Calculations with PET-OMat-S, carried out in UPET, gave the elastic constant C13 and shear modulus of 12 crystals of four elements shown in the table.

```
crystal	C13 (GPa)	shear modulus (GPa)
ZrCrSiC (R3m)	109.63	42
La2VAlO6 (P4/mmm)	111.19	89
VW2CN2 (P3m1)	176.02	201
Li2YB2C (I4/mmm)	12.04	38
YNbBe2Si2 (P-3m1)	60.43	109
Mn3Cu2PtSb3 (P3m1)	52.75	31
NbCrWSi6 (I4mm)	100.52	142
MgSnTeSe (R3m)	24.60	20
Al2In3Sb4N (R3m)	27.09	14
SrHfZn6Ge3 (P-6)	45.62	32
AlWCN (P3m1)	114.79	59
CoNi2IrSi8 (P4mm)	137.34	46
```

On the whole, the elastic constant C13 and the shear modulus rose together: crystals whose elastic constant C13 was higher mostly also had a higher shear modulus. Compared with NbCrWSi6, CoNi2IrSi8 had a higher elastic constant C13 (137.34 GPa against 100.52 GPa) but a lower shear modulus (46 GPa against 142 GPa), contrary to the trend. A further exception was found for ZrCrSiC and YNbBe2Si2. Although the elastic constant C13 of ZrCrSiC was higher (109.63 GPa vs. 60.43 GPa), its shear modulus of 42 GPa was lower than the 109 GPa of YNbBe2Si2. For the 3 crystals that contain tungsten, the shear modulus averaged 134 GPa. The other crystals averaged 47 GPa. The shear modulus was highest for VW2CN2 (201 GPa) and lowest for Al2In3Sb4N (14 GPa).